Crystals of space group R3 that contain oxygen: calculated elastic constant C13, Poisson's ratio, elastic constant C44 and transverse speed of sound

For 7 crystals of space group R3 that contain oxygen I calculated the elastic constant C13, Poisson's ratio, elastic constant C44 and transverse speed of sound with MACE-MPA-0, using MACE 0.3.16. The results are in the table.

```
crystal,C13 (GPa),Poisson's ratio,C44 (GPa),transverse speed of sound (km/s)
Li2NbAsO6,16,0.3190,13,2.7
Hf2InCuO6,89,0.3422,40,2.5
ScTi2BiO6,128,0.3747,44,2.6
AlFe2BiO6,99,0.3277,55,3.1
Ni2PtTeO6,114,0.3521,58,2.6
Li2TaNbO6,62,0.2350,64,3.4
YTiAl2O6,111,0.3041,84,4.3
```

The Poisson's ratio and the transverse speed of sound tended to move in opposite directions: where the Poisson's ratio was higher, the transverse speed of sound was mostly lower. ScTi2BiO6 and Hf2InCuO6 did not fit this. The Poisson's ratio of ScTi2BiO6 was higher (0.3747 against 0.3422), but its transverse speed of sound was higher, 2.6 km/s against 2.5 km/s.